In this section we turn to 12 point defects in crystals that contain arsenic, whose change in volume per atom and distance to the site's neighbours were calculated with r2SCAN+rVV10 using VASP and are set out in the table below.

| crystal | crystal structure | defect | change in volume (%) | mean distance to neighbours (Å) |
|---|---|---|---|---|
| Ge2As2Te5 | P-3m1 | 20% Bi | -2.36 | 2.95 |
| Sr2Sc2As2C | P-6m2 | Ag-doped, cell of 28 atoms | -3.78 | 2.86 |
| TiAs | P6_3/mmc | Pb-doped, cell of 32 atoms | 1.65 | 2.80 |
| Nb6As5P | C2 | Ge-doped, cell of 36 atoms | 0.04 | 2.64 |
| RuAs2 | Pnnm | Sn-doped, cell of 24 atoms | 1.82 | 2.61 |
| NbAs | I4_1md | W-doped, cell of 36 atoms | -0.44 | 2.59 |
| PdAs2 | Pa-3 | Sb-doped, cell of 24 atoms | 1.70 | 2.59 |
| In4SbAs3 | Amm2 | 16.7% Si | -0.73 | 2.58 |
| TaNbAsP | Pmm2 | 25% Ti | -0.16 | 2.55 |
| Cu2As | P4/nmm | 25% P | -2.13 | 2.52 |
| InAs | zinc blende | 12.5% B | -7.29 | 2.24 |
| BAs | P6_3/mmc | Si-doped, cell of 48 atoms | -0.33 | 1.93 |

No clear connection between the change in volume per atom and the distance to the site's neighbours can be made out in this table. Of the crystals listed, Sn-doped RuAs2 has the largest change in volume per atom, 1.82 %, and InAs with 12.5% B the smallest, at -7.29 %.